Using MACE-MPA-0 in MACE, we computed the mean nearest-neighbour distances of 13 crystals that contain zirconium. The table summarizes these results. The calculations do not produce the mean atomic mass. We obtain it from the formula of each crystal.

```
crystal	structure	mean nearest-neighbour distance (Å)	mean atomic mass (u)
Li2ZrO3	C2/c	2.11	25.52
Sr2ZrTiO6	Pmm2	2.09	41.03
Zr2TiGeO8	Cmm2	1.97	35.91
ZrGeO4	P2_1/c	1.95	37.98
KScZr2O6	P4/mmm	2.21	36.25
MgZrAl2O6	Pmma	1.93	26.55
ZrIr2	cubic Laves	2.78	158.55
ZrHfNb2O8	Pmm2	2.06	48.63
Zr2HfTiSe8	I-42m	2.60	86.71
Lu4ZrSe4O4	C2/m	2.35	90.08
ZrHfSe4	P4/nbm	2.63	97.60
Zr2Zn	I4/mmm	2.93	82.61
ZrS	P4/nmm	2.63	61.64
```

We observe a positive trend between the mean nearest-neighbour distance and the mean atomic mass. Exceptions may occur. Compare Li2ZrO3 with ZrGeO4. The mean nearest-neighbour distance is larger for Li2ZrO3 (2.11 Å against 1.95 Å). The mean atomic mass is lower for Li2ZrO3 (25.52 u against 37.98 u). At 2.93 Å, Zr2Zn shows the largest mean nearest-neighbour distance of the set. MgZrAl2O6 shows the smallest, with 1.93 Å.